# Calculated densities of states near the Fermi level for crystals that contain germanium

What follows are calculated densities of states near the Fermi level for 8 crystals that contain germanium. I did the calculations in VASP at the LDA level. The crystal structures I started from were relaxed with rVV10. Unlike the other columns, the mean atomic mass needs no calculation. The formula determines it.

| crystal | structure | DOS within 0.2 eV of the Fermi level (states/eV per atom) | mean atomic mass (u) |
|---|---|---|---|
| Ga2Ge2Te5 | P-3m1 | 0.44 | 103 |
| Al2Ge2Se5 | P-3m1 | 0.04 | 66 |
| V2Ge2Te5 | P-3m1 | 0.89 | 98 |
| Ge2C3 | R-3m | 0.16 | 36 |
| GeSb2Se4 | R-3m | 0.24 | 90 |
| Sc2GeTe2Se2 | R3m | 0.24 | 82 |
| CuGeO2 | P4/nmm | 0.29 | 42 |
| Al2Ge2S5 | P-3m1 | 0.03 | 40 |

The density of states near the Fermi level ranges from 0.03 states/eV per atom for Al2Ge2S5 up to 0.89 states/eV per atom for V2Ge2Te5. Where the mean atomic mass is higher, the density of states near the Fermi level is mostly higher as well. One case that goes against this is GeSb2Se4 and CuGeO2: GeSb2Se4 has the higher mean atomic mass of the two (90 u against 42 u), yet its density of states near the Fermi level of 0.24 states/eV per atom is lower than the 0.29 states/eV per atom of CuGeO2. Split by whether they contain tellurium, the crystals give mean densities of states near the Fermi level of 0.52 states/eV per atom (those 3) and 0.15 states/eV per atom (the rest).